## Mean nearest-neighbour distance and density across crystals of three elements

For this table we took 16 crystals of three elements and ran PET-OMAD-S calculations in UPET to get their mean nearest-neighbour distance and density. The mean atomic mass column came from the formulas, not from the calculations.

| crystal | mean nearest-neighbour distance (Å) | mean atomic mass (u) | density (g/cm³) |
|---|---|---|---|
| Mo3Si5C8 (P3m1) | 1.9121 | 33 | 4.87 |
| InAlN2 (C2/m) | 2.1009 | 42 | 6.64 |
| GeSn4C5 (R3m) | 1.9701 | 61 | 6.49 |
| HfSnO3 (cubic perovskite) | 2.2170 | 69 | 8.35 |
| SrNi2Ge2 (I4/mmm) | 2.5289 | 70 | 6.72 |
| TaNb3P4 (C2) | 2.5156 | 73 | 7.79 |
| SiGe9Sn2 (Cm) | 2.4675 | 77 | 5.23 |
| MgHg2O3 (P3m1) | 2.0732 | 79 | 8.63 |
| Ba3La2S6 (I4/mmm) | 2.7973 | 80 | 4.12 |
| Al4CoOs3 (Im-3m) | 2.5642 | 92 | 11.80 |
| Pd2GeSn (Pmn2_1) | 2.5614 | 101 | 9.69 |
| TaWMo10 (I4/mmm) | 2.7130 | 110 | 11.81 |
| HgPbS2 (R-3m) | 2.7974 | 118 | 8.61 |
| SiSn2Pb (R3m) | 2.6767 | 118 | 6.10 |
| Sn5Te4Se (I4/mmm) | 3.0688 | 118 | 6.53 |
| Zn3Pt4Ge3 (P2/m) | 2.5090 | 119 | 12.23 |

We saw mean nearest-neighbour distance follow mean atomic mass in the main, so that a higher mean atomic mass usually went with a larger mean nearest-neighbour distance. Take Zn3Pt4Ge3 and Ba3La2S6. Zn3Pt4Ge3 had a higher mean atomic mass (119 u vs. 80 u) but a smaller mean nearest-neighbour distance (2.5090 Å vs. 2.7973 Å), which went against the trend.